A table of density of states near the Fermi level and change in volume per atom for point defects in crystals that contain molybdenum

Below are 11 point defects in crystals that contain molybdenum. For each one the table gives the density of states near the Fermi level and change in volume per atom, as calculated with r2SCAN in VASP.

```
crystal     crystal structure                      defect  DOS within 0.4 eV of the Fermi level (states/eV per atom)  change in volume (%)
Al5Mo                  P6_322  Si-doped, cell of 36 atoms                                                        0.2                -0.482
Mo                        bcc  Ti-doped, cell of 32 atoms                                                        0.6                -0.068
NbMo2                   P-3m1                      25% Ta                                                        0.5                 0.106
Mo3Sb7                  Im-3m                    7.14% Sn                                                        0.9                 0.180
NbWMo                    P3m1                    16.7% Ag                                                        0.6                 0.559
Al5CuWMo               P4/mmm  Hf-doped, cell of 32 atoms                                                        0.3                 1.656
AlWMo2                Heusler                      25% Hg                                                        0.7                 1.986
MoSi4C5                  P3m1  As-doped, cell of 40 atoms                                                        0.2                 3.245
W2Mo3N5                 P-6m2                     6.67% P                                                        0.5                 3.485
Hf3Ti2MoN6                 Pm                    16.7% Cl                                                        0.3                10.801
Zr4MoC5                  R-3m                      20% Se                                                        0.4                12.250
```

There is no obvious link between change in volume per atom and density of states near the Fermi level among these crystals. The table spans change in volume per atom values from -0.482 % for Si-doped Al5Mo up to 12.250 % for Zr4MoC5 with 20% Se.